Films that contain oxygen: ionisation energy and band gap

The table holds calculated ionisation energy and band gap for 6 films that contain oxygen. All runs used revPBE+D3(BJ) in GPAW. All calculations start from structures relaxed with PBEsol.

```
crystal             crystal structure                    film  ionisation energy (eV)  band gap (eV)
SiGeO4(100)                   P-42_1m                   4.3 Å                    8.52            3.3
AlGaO3(10-11)                     R-3                  16.1 Å                    6.87            2.8
Mg5Zn5Se6O4(11-20)                  –  10 Å, O at the surface                    5.23            1.9
MgZnO2(010)                      Pmmn                   8.5 Å                    5.06            2.3
GaInCu2O4(10-10)                P-3m1                  13.6 Å                    4.78            0.4
Bi2SeO2(101)                   I4/mmm                   7.4 Å                    4.38            1.7
```

Of all entries, SiGeO4(100) shows the largest band gap, 3.3 eV. At the other end is GaInCu2O4(10-10), with 0.4 eV. As a rule, the band gap is larger where the ionisation energy is higher, with some exceptions. I note an exception in Mg5Zn5Se6O4(11-20) and MgZnO2(010). The ionisation energy is 5.23 eV for Mg5Zn5Se6O4(11-20) and 5.06 eV for MgZnO2(010), and the band gap is 1.9 eV and 2.3 eV, so the band gap of Mg5Zn5Se6O4(11-20) is smaller.